For 13 films that contain gallium, the ionisation energy and electron affinity listed here were calculated with PBE, using SIESTA. Before these calculations, the structures were relaxed with another method, PBEsol.

| crystal | crystal structure | film | ionisation energy (eV) | electron affinity (eV) |
|---|---|---|---|---|
| Ga2S3(010) | Cc | 9.6 Å | 5.966 | 3.9 |
| GaInO3(10-10) | P6_3/mmc | 11.5 Å | 5.903 | 4.8 |
| LiGaSeS(100) | Pmn2_1 | 7.8 Å | 5.757 | 3.5 |
| AlGa3AsP3(11-20) | R3m | 3.9 Å | 5.495 | 3.6 |
| GaAlAs2(11-20) | – | 8 Å, As at the surface | 5.117 | 4.0 |
| GaIn4Sb2P3(11-20) | R3m | 4.3 Å | 5.043 | 3.4 |
| GaAl3As4(11-20) | P-3m1 | 5.6 Å | 5.013 | 4.9 |
| GaInN2(010) | Pmc2_1 | 11.7 Å | 4.912 | 4.3 |
| GaInAs2(010) | Cm | 10.4 Å | 4.822 | 3.9 |
| AlGa2Sb2P(11-20) | P3m1 | 8.4 Å | 4.719 | 3.9 |
| Ga3Sb2As(11-20) | P3m1 | 8.5 Å | 4.543 | 3.8 |
| GaInSb2(11-20) | R3m | 6.7 Å | 4.451 | 4.4 |
| GaInSbN(11-20) | R3m | 7.8 Å | 4.282 | 4.2 |

The ionisation energy ranges from 4.282 eV for GaInSbN(11-20) to 5.966 eV for Ga2S3(010). Across these crystals, the ionisation energy does not follow the electron affinity in any evident way. Among the 5 crystals that contain antimony, the mean ionisation energy is 4.608 eV, compared with 5.373 eV for the remaining ones.